**Zirconium-doped crystals: distance to the site's neighbours, change in volume per atom and density of states near the Fermi level**

Below are calculated distance to the site's neighbours, change in volume per atom and density of states near the Fermi level for 6 zirconium-doped crystals. Method: HISS, program: unnamed code.

| crystal | crystal structure | defect | mean distance to neighbours (Å) | change in volume (%) | DOS within 0.4 eV of the Fermi level (states/eV per atom) |
|---|---|---|---|---|---|
| Au5Sn | R32 | Zr-doped, cell of 24 atoms | 2.918 | -0.368 | 0.3 |
| HfB2 | P6/mmm | Zr-doped, cell of 24 atoms | 2.512 | 0.401 | 0.1 |
| AuSn | NiAs type | Zr-doped, cell of 32 atoms | 2.844 | -0.434 | 0.3 |
| Mo | bcc | Zr-doped, cell of 32 atoms | 2.781 | 1.038 | 0.4 |
| HfN | rock salt | Zr-doped, cell of 54 atoms | 2.292 | 0.126 | 0.2 |
| Ti5Sn3 | P6_3/mcm | Zr-doped, cell of 32 atoms | 3.215 | 0.977 | 0.4 |

Mean density of states near the Fermi level: 0.3 states/eV per atom for the 3 crystals that contain tin, 0.2 states/eV per atom for all others. On the whole, density of states near the Fermi level goes up with distance to the site's neighbours: where the distance to the site's neighbours is larger, the density of states near the Fermi level tends to be higher too. This does not hold for Zr-doped Au5Sn and Zr-doped Mo, though: the distance to the site's neighbours of Zr-doped Au5Sn is larger (2.918 Å compared with 2.781 Å), yet its density of states near the Fermi level is lower than that of Zr-doped Mo (0.3 states/eV per atom compared with 0.4 states/eV per atom).